Calculated values of minimum optical phonon frequency, lattice parameter a and elastic constant C11 for 17 crystals of space group P3m1 follow. Method: r2SCAN+rVV10, program: the unnamed code. The mean atomic mass is not a calculated result. It follows from the formula.

```
crystal      mean atomic mass (u)  min. optical phonon at Γ (cm⁻¹)  a (Å)  C11 (GPa)
Al3As2P                        44                             71.6  3.959        153
ZnGe2SnO5                      45                             16.2  3.160        192
Al4Se3S                        47                             21.5  3.701        105
HfZnGe2O5                      52                             13.1  3.180        206
TiAsCl                         53                            131.6  3.507        106
TiSnSeS3                       57                             27.2  3.581        138
Zr2SeS3                        60                             28.0  3.702        136
Al3NiPt                        67                            155.3  4.104        259
Zn2TeSe                        84                             45.5  4.139         95
GaIn3Se3S                      85                             18.7  3.912         79
Ga3InTeSe3                     86                             17.7  3.899         87
Mo4Te3Se4S                     93                             16.3  3.374        165
In4TeSe2S                      97                             18.4  4.059         69
Sn3TeSeS                       99                             33.1  4.259         88
Cd2AsI                        107                             28.0  4.484         64
CdPbI4                        138                             15.6  4.370         34
Bi5AsTe3Se3                   145                             16.0  4.251         85
```

Crystals with a higher mean atomic mass mostly have a lower elastic constant C11. Al3NiPt and Al4Se3S go against this: Al3NiPt has the higher mean atomic mass (67 u against 47 u), yet its elastic constant C11 is higher, 259 GPa against 105 GPa. The same holds for Mo4Te3Se4S and TiAsCl. With 93 u, Mo4Te3Se4S has a higher mean atomic mass than TiAsCl at 53 u, but its elastic constant C11 of 165 GPa is higher than the value of 106 GPa found for TiAsCl.